Density of states near the Fermi level, formation energy and net spin moment per atom computed for crystals of space group R3 that contain oxygen

We used VASP with PBEsol to calculate the density of states near the Fermi level, formation energy and net spin moment per atom of 8 crystals of space group R3 that contain oxygen, and the table summarizes what came out.

```
crystal,DOS within 0.2 eV of the Fermi level (states/eV per atom),formation energy (eV/atom),net moment per atom (μB)
Li2IrMoO6,0.5,-1.7137,0.09
ScTiAl2O6,0.5,-3.1369,0.10
LaRuBi2O6,0.5,-1.6049,0.10
CdCuSn2O6,0.3,-1.3227,0.10
CdCuSiGeO6,0.3,-1.6517,0.10
VIn3O6,0.5,-1.7758,0.19
CrSnBi2O6,0.2,-1.4315,0.32
NbMn2RuO6,0.4,-1.6962,0.90
```

Of all the crystals listed, CdCuSn2O6 has the highest formation energy (-1.3227 eV/atom) and ScTiAl2O6 the lowest (-3.1369 eV/atom). There is a general tendency for the formation energy to be lower where the density of states near the Fermi level is higher. A counterexample is LaRuBi2O6, whose density of states near the Fermi level (0.5 states/eV per atom) is higher than that of NbMn2RuO6 (0.4 states/eV per atom) but whose formation energy (-1.6049 eV/atom) is higher than the value for NbMn2RuO6 (-1.6962 eV/atom).